Here we turn to 9 crystals of the CsCl type, whose lattice parameter a and transverse speed of sound were calculated with PET-MAD-S 1.6. All calculations were made in UPET 0.3.1, and the table below sets out the results.

```
crystal	a (Å)	transverse speed of sound (km/s)
HfOs	3.25	2.5
LuHg	3.62	1.5
ThBi	3.94	1.1
AlRu	2.98	3.7
LiLu	3.55	1.8
MgRh	3.09	3.1
TiOs	3.09	2.7
ZrOs	3.27	2.4
TaNb	3.31	1.4
```

The transverse speed of sound spans a range from 1.1 km/s for ThBi up to 3.7 km/s for AlRu. As a broad tendency, the crystals with the higher transverse speed of sound are those with the smaller lattice parameter a, but the tendency admits exceptions. LuHg is an exception: its transverse speed of sound is higher than that of TaNb (1.5 km/s against 1.4 km/s), yet its lattice parameter a is larger, 3.62 Å against 3.31 Å. Consider the series TiOs 2.7 km/s, ZrOs 2.4 km/s, HfOs 2.5 km/s. One element is replaced by the next one down its group, but the transverse speed of sound does not change in one direction throughout.